For 9 crystals that contain manganese, Poisson's ratio and mean nearest-neighbour distance were computed with MACE at the MACE-MPA-0 level and are collected below.

```json
[
  {"crystal": "Mn2FeGe", "structure": "F-43m", "Poisson's ratio": 0.282, "mean nearest-neighbour distance (Å)": 2.487},
  {"crystal": "HfVMn2", "structure": "Heusler", "Poisson's ratio": 0.340, "mean nearest-neighbour distance (Å)": 2.610},
  {"crystal": "MnMoN", "structure": "I-4m2", "Poisson's ratio": 0.246, "mean nearest-neighbour distance (Å)": 2.042},
  {"crystal": "MnFeB2", "structure": "Pmc2_1", "Poisson's ratio": 0.180, "mean nearest-neighbour distance (Å)": 1.944},
  {"crystal": "MgMn2Ir", "structure": "Ama2", "Poisson's ratio": 0.323, "mean nearest-neighbour distance (Å)": 2.698},
  {"crystal": "La4Mn3RuSi4", "structure": "Pmm2", "Poisson's ratio": 0.284, "mean nearest-neighbour distance (Å)": 2.652},
  {"crystal": "Mn2Al", "structure": "I4/mmm", "Poisson's ratio": 0.263, "mean nearest-neighbour distance (Å)": 2.415},
  {"crystal": "Li2MnSnS4", "structure": "I-42m", "Poisson's ratio": 0.315, "mean nearest-neighbour distance (Å)": 2.424},
  {"crystal": "Mn4AlGaC2", "structure": "P-6m2", "Poisson's ratio": 0.223, "mean nearest-neighbour distance (Å)": 2.120}
]
```

A larger mean nearest-neighbour distance mostly goes with a higher Poisson's ratio, though not in every case. This does not hold for Mn2FeGe and Li2MnSnS4: Mn2FeGe has the larger mean nearest-neighbour distance (2.487 Å against 2.424 Å), but its Poisson's ratio is lower (0.282 against 0.315). Among all entries, HfVMn2 has the highest Poisson's ratio at 0.340, while MnFeB2 has the lowest at 0.180.